**Calculated minimum direct gaps of crystals that contain aluminium**

The minimum direct gaps given here for 13 crystals that contain aluminium come from r2SCANh calculations in VASP. The structures used here are those relaxed with r2SCAN. Mean atomic masses follow from the formulas, not from the calculations.

| crystal | mean atomic mass (u) | minimum direct gap (eV) |
|---|---|---|
| Al3In2B3N8 (Pm) | 28 | 3.108 |
| ScAlN2 (P3m1) | 25 | 3.936 |
| ScAl2N3 (Immm) | 23 | 3.461 |
| AlGaIn2Sb4 (R3m) | 102 | 0.482 |
| AlGa4InAs6 (P3m1) | 73 | 1.053 |
| Sc2AlInN4 (C2/m) | 36 | 2.900 |
| AlCuO2 (P6_3/mmc) | 31 | 3.691 |
| Al2Ru (Fddd) | 52 | 1.794 |
| AlCuS2 (P6_3/mmc) | 39 | 2.651 |
| Al3BP2N2 (P-4m2) | 23 | 1.327 |
| AlGa4InSb6 (P3m1) | 96 | 0.599 |
| GaAlN2 (P3m1) | 31 | 3.813 |
| InAlN2 (P3m1) | 42 | 1.280 |

The minimum direct gap mostly falls as the mean atomic mass rises, being smaller in crystals whose mean atomic mass is higher. Against this, AlCuO2 has a higher mean atomic mass than Al3BP2N2 (31 u against 23 u) but a larger minimum direct gap (3.691 eV against 1.327 eV). Another exception concerns GaAlN2, whose mean atomic mass of 31 u is higher than the 23 u of ScAl2N3, but whose minimum direct gap of 3.813 eV is larger than the 3.461 eV of ScAl2N3. ScAlN2 has the largest minimum direct gap in the table (3.936 eV), AlGaIn2Sb4 the smallest minimum direct gap (0.482 eV).